### Table of density and mean nearest-neighbour distance for crystals that contain oxygen

For 9 crystals that contain oxygen, the density and mean nearest-neighbour distance were calculated with PBEsol in ABINIT and are given in the table. Unlike the other columns, the mean atomic mass is not calculated but taken from the formula.

| crystal | mean atomic mass (u) | density (g/cm³) | mean nearest-neighbour distance (Å) |
|---|---|---|---|
| ZrHfSi2O8 (I-4m2) | 37.82 | 5.832 | 1.71 |
| Y2VAlO7 (Cm) | 33.43 | 3.994 | 1.82 |
| GeO2 (I4_1/amd) | 34.88 | 5.518 | 1.87 |
| BaCaMo2O8 (I-4) | 41.44 | 4.706 | 1.91 |
| Ga2O3 (R3m) | 37.49 | 6.074 | 1.94 |
| In2MoO6 (P-31m) | 46.84 | 6.586 | 1.98 |
| ScGaO3 (P6_3/mmc) | 32.54 | 4.701 | 2.03 |
| InAgO2 (P6_3/mmc) | 63.67 | 7.209 | 2.09 |
| Sc3O (P6_322) | 37.72 | 3.629 | 2.22 |

The density ranges from 3.629 g/cm³ for Sc3O to 7.209 g/cm³ for InAgO2. Most crystals with a higher density also show a higher mean atomic mass. Ga2O3 and BaCaMo2O8 are one exception to this tendency: Ga2O3 has the higher density (6.074 g/cm³ against 4.706 g/cm³), yet its mean atomic mass is lower (37.49 u against 41.44 u). The atoms of BaCaMo2O8 are heavier on average, yet it is the less dense of the two. Its atoms take up more room, with a volume per atom of 14.6 Å³ against 10.2 Å³ for Ga2O3. Density is mean atomic mass divided by volume per atom. The larger volume therefore accounts for the difference.